Computed lattice parameter a and minimum optical phonon frequency of crystals of space group P4/nmm that contain oxygen

We calculate the lattice parameter a and minimum optical phonon frequency of 11 crystals of space group P4/nmm that contain oxygen with SevenNet-0, using SevenNet, and collect the results below.

```
crystal      a (Å)  min. optical phonon at Γ (cm⁻¹)
BaSrHfTiO6  5.7963                           −251.0
SrCuOF      3.6847                           −182.6
CaAgOF      3.7248                           −170.4
ZnSbAsO     3.9196                           −154.9
BaCuOF      3.8472                           −147.9
SrAgOF      3.8478                           −146.4
BaSrHfSnO6  5.8951                           −119.8
CuPbOF      3.7797                           −104.7
Sb2POF      3.8232                            −87.8
WO3         5.4466                            −33.1
LaCrPO      3.9459                             81.9
```

These results do not tie the minimum optical phonon frequency to the lattice parameter a in any consistent way. The 4 crystals that contain strontium have a mean minimum optical phonon frequency of −174.9 cm⁻¹, the others −88.1 cm⁻¹.

The table lists imaginary phonon frequencies as negative values. Any such value shows that the structure is unstable in the form given here.